For 14 crystals of the CsCl type, the Young's modulus, maximum zone-centre phonon frequency without LO shift and elastic constant C12 were calculated with r2SCAN, using VASP 6.6.1, and are listed below.

| crystal | Young's modulus (GPa) | max. phonon at Γ, no LO shift (cm⁻¹) | C12 (GPa) |
|---|---|---|---|
| TlI | 23 | 29.0 | 11.65 |
| AgPb | 18 | 71.1 | 59.45 |
| KBr | 26 | 93.3 | 5.61 |
| HfPt | 103 | 102.3 | 180.91 |
| TiAu | 67 | 147.1 | 146.60 |
| HfRu | 282 | 170.3 | 110.40 |
| MgAu | 89 | 201.4 | 83.51 |
| CuPd | 140 | 215.1 | 161.27 |
| AlPd | 159 | 239.2 | 152.60 |
| MnNi | 157 | 258.1 | 118.00 |
| TiFe | 287 | 259.9 | 97.25 |
| MnCo | 286 | 275.0 | 144.57 |
| AlRu | 302 | 326.1 | 160.95 |
| MnSi | 332 | 372.3 | 189.71 |

Crystals with a higher Young's modulus tend to have a higher maximum zone-centre phonon frequency without LO shift. HfRu and CuPd depart from this tendency. The Young's modulus of HfRu is higher (282 GPa against 140 GPa), but its maximum zone-centre phonon frequency without LO shift is lower (170.3 cm⁻¹ against 215.1 cm⁻¹). The mean maximum zone-centre phonon frequency without LO shift is 301.8 cm⁻¹ among the 3 crystals that contain manganese and 168.6 cm⁻¹ among the others. The maximum zone-centre phonon frequency without LO shift is highest for MnSi, at 372.3 cm⁻¹, and lowest for TlI, at 29.0 cm⁻¹.